## Table of work function and density of states near the Fermi level for films that contain gold

The following table covers 15 films that contain gold. The work function and density of states near the Fermi level given there were calculated in GPAW 26.7.0 with PBE. Before these calculations, the structures were relaxed with PBEsol.

| crystal | crystal structure | film | work function (eV) | DOS within 0.2 eV of the Fermi level (states/eV per atom) |
|---|---|---|---|---|
| Li2AuP(0001) | P6_3/mmc | 7.7 Å | 1.700 | 0.1 |
| Sr2AuC(001) | – | 10 Å, Au at the surface | 2.854 | 0.9 |
| Y3AgAu(100) | – | 8 Å, Ag at the surface | 3.456 | 1.2 |
| AuSe(010) | C2/m | 3.7 Å | 3.660 | 0.2 |
| InAuSn(10-11) | R-3m | 8.0 Å | 4.040 | 0.3 |
| Hf2Au(001) | – | 12 Å, Hf at the surface | 4.055 | 1.4 |
| CuAuBi(100) | P4/nmm | 6.3 Å | 4.112 | 0.6 |
| AuSb2(001) | Pa-3 | 10.0 Å | 4.152 | 0.4 |
| BeAu(001) | P2_13 | 11.6 Å | 4.157 | 0.2 |
| TiAu4(001) | I4/m | 5.9 Å | 4.397 | 0.9 |
| VZn2Au(110) | P4/mmm | 7.7 Å | 4.437 | 0.5 |
| AuSbTe2(11-20) | R3m | 6.2 Å | 4.537 | 0.5 |
| In2AuSb3(010) | Imm2 | 20.9 Å | 4.570 | 0.5 |
| Au5Pd3Pt2(11-20) | – | 7 Å, Pt at the surface | 5.066 | 0.9 |
| AuPt(10-10) | R-3m | 4.1 Å | 5.523 | 1.0 |

Across these crystals, the work function and the density of states near the Fermi level vary without any clear relation to each other. The work function is largest for AuPt(10-10) and smallest for Li2AuP(0001), at 5.523 eV and 1.700 eV. The work function is 4.040 eV for InAuSn(10-11) and 4.055 eV for Hf2Au(001), practically the same. The density of states near the Fermi level, by contrast, is 0.3 states/eV per atom and 1.4 states/eV per atom respectively.